# Notes on outward shift of the neighbours and maximum shift of a host atom of point defects in crystals that contain palladium

This table holds the outward shift of the neighbours and maximum shift of a host atom of 6 point defects in crystals that contain palladium, calculated with rVV10 in the unnamed plane-wave code.

<table>
<tr><th>crystal</th><th>crystal structure</th><th>defect</th><th>mean outward shift of neighbours (Å)</th><th>max. shift of a host atom (Å)</th></tr>
<tr><td>MnFePd6</td><td>Fm-3m</td><td>Pd-on-Mn antisite, cell of 32 atoms</td><td>0.022</td><td>0.02</td></tr>
<tr><td>PdSeS</td><td>P2_1/c</td><td>Pd-on-Se antisite, cell of 24 atoms</td><td>−0.126</td><td>0.48</td></tr>
<tr><td>PdF5</td><td>C2/c</td><td>F vacancy (site 3 of 3), cell of 35 atoms</td><td>0.049</td><td>0.15</td></tr>
<tr><td>PdPt5Se12</td><td>C2/m</td><td>Pt vacancy (site 2 of 3), cell of 35 atoms</td><td>−0.136</td><td>0.58</td></tr>
<tr><td>PdPtSe4</td><td>P2/m</td><td>Pd-on-Se antisite (next to 2 Pd and 1 Pt), cell of 24 atoms</td><td>−0.039</td><td>0.47</td></tr>
<tr><td>PdSe2</td><td>Pa-3</td><td>Se vacancy, cell of 23 atoms</td><td>−0.020</td><td>0.22</td></tr>
</table>

The F vacancy in PdF5 has the largest outward shift of the neighbours in the table, 0.049 Å, and the Pt vacancy in PdPt5Se12 has the smallest outward shift of the neighbours, −0.136 Å. As a rule in this table, a larger maximum shift of a host atom goes together with a smaller outward shift of the neighbours. The F vacancy in PdF5 and the Pd-on-Mn antisite in MnFePd6 go against this. The F vacancy in PdF5 has the larger maximum shift of a host atom of the two, 0.15 Å compared with 0.02 Å, but its outward shift of the neighbours, 0.049 Å, is larger than the 0.022 Å of the Pd-on-Mn antisite in MnFePd6.